# Ionisation energy, minimum direct gap and electron affinity for a set of films that contain oxygen

Calculations with r2SCAN+D4 in VASP were carried out for 10 films that contain oxygen, and the resulting ionisation energy, minimum direct gap and electron affinity are collected in the table. Prior to these calculations, the geometries were relaxed using another method, r2SCAN.

| crystal | crystal structure | film | ionisation energy (eV) | minimum direct gap (eV) | electron affinity (eV) |
|---|---|---|---|---|---|
| Li2SiO3(110) | Cmc2_1 | 4.6 Å | 6.801 | 4.89 | 2.1 |
| Au2O3(010) | Fdd2 | 12.8 Å | 6.709 | 0.49 | 6.3 |
| SiO2(110) | I-42d | 8.8 Å | 8.442 | 4.35 | 4.1 |
| LaCuSeO(100) | P4/nmm | 6.0 Å | 3.304 | 1.26 | 2.1 |
| LiInSi2O6(001) | C2/c | 10.1 Å | 6.240 | 2.23 | 4.0 |
| MgO(110) | rock salt | 6.0 Å | 4.910 | 2.57 | 2.3 |
| BaCeO3(001) | Pnma | 12.4 Å | 5.321 | 2.30 | 3.0 |
| NaHO(010) | P2_1/m | 5.1 Å | 4.426 | 3.09 | 1.4 |
| Cs2O(11-20) | R-3m | 10.3 Å | 2.164 | 1.15 | 1.1 |
| MgSb2O6(100) | P4_2/mnm | 4.7 Å | 8.421 | 2.32 | 6.1 |

The smallest electron affinity is obtained for Cs2O(11-20) (1.1 eV) and the largest electron affinity for Au2O3(010) (6.3 eV). On the whole, electron affinity increases along with ionisation energy: where the ionisation energy is higher, the electron affinity is usually larger too. A counterexample is given by Li2SiO3(110) and BaCeO3(001). Although Li2SiO3(110) has the higher ionisation energy (6.801 eV against 5.321 eV), a smaller electron affinity is obtained for it (2.1 eV against 3.0 eV). A further exception is found for SiO2(110) and Au2O3(010): SiO2(110) has the higher ionisation energy of the two (8.442 eV against 6.709 eV), yet its electron affinity is smaller (4.1 eV against 6.3 eV). Li2SiO3(110) and Au2O3(010) have almost the same ionisation energy (6.801 eV and 6.709 eV), but clearly differ in electron affinity (2.1 eV and 6.3 eV).